This table holds calculated maximum atomic spin moment and maximum gap near the Fermi level for 7 point defects in crystals that contain titanium. The method is RPBE, the program GPAW 26.7.0. The structures were relaxed beforehand with PBE.

```
crystal,crystal structure,defect,max. spin moment of an atom (μB),max. gap near the Fermi level (eV)
TiSi2O6,C2,16.7% P,0.3,0.882
Hf2TiVO8,P2/m,"V-on-Hf antisite, cell of 24 atoms",1.0,0.957
TiCl3,–,"25% Sn, sheet",0.7,1.103
TiMoBi2O8,C2,"Ti-on-Bi antisite (site 2 of 2), cell of 24 atoms",0.5,1.711
SrTiO3,cubic perovskite,"Sr vacancy, cell of 39 atoms",0.0,2.024
Li4TiO4,Cmcm,"Sb-doped, cell of 36 atoms",0.2,2.105
TiGeO4,Pnc2,"Al-doped, cell of 24 atoms",0.1,2.382
```

In most cases, the crystals with the larger maximum gap near the Fermi level have the smaller maximum atomic spin moment. One exception is TiCl3 with 25% Sn. Its maximum gap near the Fermi level is larger than that of TiSi2O6 with 16.7% P, 1.103 eV against 0.882 eV, but its maximum atomic spin moment is larger, 0.7 μB against 0.3 μB. The largest maximum gap near the Fermi level in the table belongs to Al-doped TiGeO4, 2.382 eV, the smallest to TiSi2O6 with 16.7% P, 0.882 eV.